**Calculated longitudinal speed of sound, bulk modulus and lattice parameter c of crystals of space group P31m that contain nitrogen**

The following table covers 8 crystals of space group P31m that contain nitrogen. The longitudinal speed of sound, bulk modulus and lattice parameter c given there were calculated in VASP 6.6.1 with PBE. The column for mean atomic mass requires no calculation, since it follows from the formula.

| crystal | longitudinal speed of sound (km/s) | bulk modulus (GPa) | c (Å) | mean atomic mass (u) |
|---|---|---|---|---|
| B6As2PN3 | 9.4 | 191.29 | 4.9806 | 24 |
| Sc5AlN6 | 8.4 | 159.98 | 4.5126 | 28 |
| Zn3Si2GeN6 | 7.3 | 157.86 | 5.2960 | 34 |
| Ga6PN5 | 6.9 | 145.17 | 5.4261 | 43 |
| Mg3Si2SnN6 | 7.9 | 139.44 | 5.3703 | 28 |
| Al6As3PN2 | 6.7 | 91.01 | 6.0808 | 37 |
| Ga6P5N | 6.1 | 85.47 | 6.1940 | 49 |
| Al6As3P2N | 6.7 | 83.58 | 6.2696 | 39 |

Of the crystals in the table, B6As2PN3 has the highest longitudinal speed of sound, at 9.4 km/s, and Ga6P5N has the lowest longitudinal speed of sound, at 6.1 km/s. Crystals with a higher longitudinal speed of sound tend, on the whole, to have a lower mean atomic mass. This does not hold for Ga6PN5 and Al6As3PN2. The longitudinal speed of sound of Ga6PN5 is higher, at 6.9 km/s against 6.7 km/s, but its mean atomic mass is higher, at 43 u against 37 u.